## Calculated mean nearest-neighbour distance and ionisation energy in sheets that contain cadmium

Calculations with LDA in VASP 6.6.1 gave mean nearest-neighbour distance and ionisation energy for 9 sheets that contain cadmium. The table collects the results.

```
crystal                       form  mean nearest-neighbour distance (Å)  ionisation energy (eV)
CdI2                      4 layers                                 2.95                     6.3
Cd2I2BrCl             single layer                                 2.76                     6.4
CdBr2      turned 180°, Br over Br                                 2.74                     7.3
CdSe                  single layer                                 2.71                     5.2
Cd2Br3Cl              single layer                                 2.69                     7.3
Cd2SeS                single layer                                 2.65                     5.3
CdCl2         parallel, Cl over Cd                                 2.60                     8.0
CdSnSeS               single layer                                 2.55                     4.3
ZnCd2Cl6              single layer                                 2.47                     7.9
```

No clear link between the mean nearest-neighbour distance and the ionisation energy appears in these data. Of the crystals in the table, CdI2 has the largest mean nearest-neighbour distance, at 2.95 Å. The smallest mean nearest-neighbour distance belongs to ZnCd2Cl6, at 2.47 Å.